# Calculated change in volume per atom and distance to the site's neighbours for point defects in crystals that contain germanium

The following table gives calculated values of change in volume per atom and distance to the site's neighbours for 14 point defects in crystals that contain germanium. All calculations used PBEsol and were run in GPAW 26.7.0.

| crystal | crystal structure | defect | change in volume (%) | mean distance to neighbours (Å) |
|---|---|---|---|---|
| SiGe | zinc blende | 12.5% Bi | 5.476 | 2.680 |
| GeO2 | P4_2/mnm | Hf-doped, cell of 24 atoms | 4.416 | 2.038 |
| SiGe2 | I-4m2 | 12.5% Sb | 4.233 | 2.601 |
| MgScGe2 | Amm2 | 25% Na | 2.847 | 2.948 |
| Si4Ge | R-3m | Mg-doped, cell of 30 atoms | 1.521 | 2.555 |
| Si5Ge | Imm2 | 20% As | 1.429 | 2.420 |
| SiGe5C6 | P31m | 20% Al | 0.611 | 2.013 |
| Si3Ge3Sn2 | P3m1 | 8.33% Al, −1.5% biaxial strain in the (0001) plane | 0.471 | 2.485 |
| SiGe3 | P6_3mc | As-doped, −1.6% biaxial strain in the (0001) plane, cell of 32 atoms | 0.161 | 2.449 |
| Si7Ge | P-42m | As-doped, −2.25% biaxial strain in the (001) plane, cell of 32 atoms | 0.105 | 2.405 |
| Ge7C | P-3m1 | 16.7% B | 0.081 | 2.251 |
| Ca2Ge | Pnma | 12.5% As | -0.390 | 3.196 |
| Ge3Pb | P6_3mc | Ga-doped, cell of 32 atoms | -2.165 | 2.461 |
| Ge5SnTe4Se2 | Cm | 10% C | -2.212 | 2.825 |

The distance to the site's neighbours and the change in volume per atom show no clear relation in this table. With distance to the site's neighbours values of 2.420 Å and 2.461 Å, Si5Ge with 20% As and Ga-doped Ge3Pb are almost equal in this respect. Their changes in volume per atom, 1.429 % and -2.165 %, differ clearly. The change in volume per atom is largest for SiGe with 12.5% Bi and smallest for Ge5SnTe4Se2 with 10% C, at 5.476 % and -2.212 % respectively.